Minimum direct gaps of 8 crystals of space group P4_12_12, from PBE calculations in GPAW 26.7.0. Prior structure relaxation: PBEsol. Mean atomic mass comes from the formula alone.

```
crystal,minimum direct gap (eV),mean atomic mass (u)
CO2,6.885,14.7
LiAlO2,4.790,16.5
LiScO2,4.389,21.0
LiGaO2,3.449,27.2
GeO2,3.475,34.9
SnF2,3.733,52.2
TeO2,2.853,53.2
PbF2,4.295,81.7
```

On the whole, the larger the minimum direct gap, the lower the mean atomic mass. An exception is PbF2: its minimum direct gap is larger than that of LiGaO2 (4.295 eV against 3.449 eV), yet its mean atomic mass is higher (81.7 u against 27.2 u). Minimum direct gap is largest for CO2 (6.885 eV) and smallest for TeO2 (2.853 eV).